**Calculation of density of states near the Fermi level, net spin moment per atom and surface energy for films that contain cobalt**

Calculated values of the density of states near the Fermi level, net spin moment per atom and surface energy are reported here for 11 films that contain cobalt. All calculations were carried out in VASP at the PBEsol level.

\begin{tabular}{lrrrrr}
\hline
crystal & crystal structure & film & DOS within 0.2 eV of the Fermi level (states/eV per atom) & net moment per atom (μB) & surface energy (J/m²) \\
\hline
Al6CoNiRu4(010) & Cmmm & 12.4 Å & 0.7 & 0.000 & 2.5 \\
CoCuAg2(010) & C2/m & 6.7 Å & 0.8 & 0.433 & 1.3 \\
Fe2Co2NiPt(010) & Amm2 & 7.3 Å & 1.1 & 1.669 & 2.7 \\
AlCo3(111) & Cu3Au type & 6.1 Å & 1.4 & 1.051 & 2.1 \\
Co3Pt(111) & Cu3Au type & 6.2 Å & 1.3 & 1.448 & 2.2 \\
FeCoP(001) & Pnma & 6.5 Å & 0.8 & 0.683 & 2.4 \\
Ti2Al3Co3(11-20) & R3m & 6.9 Å & 1.0 & 0.517 & 1.5 \\
Th2CoN3(100) & Immm & 7.0 Å & 0.4 & 0.077 & 2.1 \\
Fe2Co4Ni(100) & C2/m & 5.0 Å & 1.1 & 1.844 & 2.9 \\
Co3Ag(100) & Pmmn & 4.1 Å & 1.1 & 1.330 & 1.8 \\
CoNiPt(010) & Imm2 & 8.9 Å & 1.3 & 0.974 & 2.6 \\
\hline
\end{tabular}

Where the net spin moment per atom is larger, the density of states near the Fermi level is mostly higher too. This tendency is not followed by Fe2Co4Ni(100) and AlCo3(111). Although Fe2Co4Ni(100) has the larger net spin moment per atom (1.844 μB, compared with 1.051 μB for AlCo3(111)), its density of states near the Fermi level of 1.1 states/eV per atom is lower than the 1.4 states/eV per atom of AlCo3(111). The mean density of states near the Fermi level is 1.2 states/eV per atom for the 3 crystals that contain platinum and 0.9 states/eV per atom for all others. The lowest density of states near the Fermi level was calculated for Th2CoN3(100) and the highest for AlCo3(111), with values of 0.4 states/eV per atom and 1.4 states/eV per atom respectively.